# Crystals that contain selenium: minimum direct gaps

Here are minimum direct gaps for 12 crystals that contain selenium. None of these are measured. They were calculated with r2SCAN in VASP 6.6.1. These calculations start from structures relaxed with PBE. The mean atomic mass is not a calculated result. It follows from the formula.

| crystal | structure | minimum direct gap (eV) | mean atomic mass (u) |
|---|---|---|---|
| Na2MoSe4 | P-62m | 0.249 | 65.40 |
| GeSnSe2 | R3m | 0.395 | 87.32 |
| Lu4TiSe4O4 | C2/m | 0.445 | 86.74 |
| Pb2SeS | P4/mmm | 0.625 | 131.36 |
| Pb3TeSeS | P3m1 | 0.891 | 143.37 |
| ScAlGaInSe6 | Cm | 1.003 | 73.03 |
| Lu4ZrSe4O4 | C2/m | 1.044 | 90.08 |
| TeSe5 | C2 | 1.152 | 87.08 |
| ZrHfSe4 | Pc | 1.255 | 97.60 |
| K5LiSe3 | P-62m | 1.839 | 48.82 |
| Ba2SeO | P3m1 | 2.537 | 92.41 |
| TaBiSe4 | I4_1/amd | 2.836 | 117.64 |

TaBiSe4 has the largest minimum direct gap, at 2.836 eV. Na2MoSe4 has the smallest, at 0.249 eV. Sorting by minimum direct gap gives no clear order in mean atomic mass. The two look unrelated in this set.